PBEsol calculations in VASP 6.6.1 gave the density and mean nearest-neighbour distance listed here for 8 crystals that contain copper. The mean atomic mass is not a calculated result but follows from the formula.

```
crystal,density (g/cm³),mean atomic mass (u),mean nearest-neighbour distance (Å)
FeCu3Se4 (P-43m),5.816,70,2.36
TaCu3TeSe3 (R3m),6.707,92,2.45
Cu2HgSiTe4 (I-4),6.547,108,2.57
GaIn2Cu3Se3S3 (P31m),5.234,69,2.35
ZnCdCu4Sn2S8 (C2),4.782,58,2.31
Zr3Cu3AuPb2 (P-62m),10.706,120,2.66
Cu2H3ClO3 (R-3m),3.810,24,1.33
Lu2CuS4 (I4/mmm),6.843,77,2.40
```

At the extremes of mean nearest-neighbour distance stand Zr3Cu3AuPb2 with 2.66 Å and Cu2H3ClO3 with 1.33 Å. Mean nearest-neighbour distance and mean atomic mass put the crystals in the same order, with no exception.